6 crystals of space group Cc listed. Their onset of strong absorption, lattice parameter a, formation energy and lattice parameter b were calculated with HSE06, run in VASP.

| crystal | onset of absorption above 10 per μm (eV) | a (Å) | formation energy (eV/atom) | b (Å) |
|---|---|---|---|---|
| In2S3 | 3.86 | 12.22 | −0.650 | 7.00 |
| Ga2TeSeS | 3.45 | 10.27 | −0.653 | 10.23 |
| GaInS3 | 4.06 | 11.81 | −0.701 | 6.79 |
| Ga2S3 | 4.40 | 11.30 | −0.772 | 6.48 |
| AlGaTeSeS | 3.55 | 10.25 | −0.789 | 10.19 |
| Al2TeSeS | 3.74 | 10.21 | −0.940 | 10.16 |

The onset of strong absorption of Ga2S3 is the highest here, 4.40 eV. That of Ga2TeSeS is the lowest, 3.45 eV. Sorted by lattice parameter b, the crystals stand in exactly the reverse order of onset of strong absorption. No exceptions. Of these crystals, 3 contain selenium. Their onsets of strong absorption average 3.58 eV, against 4.11 eV for the others.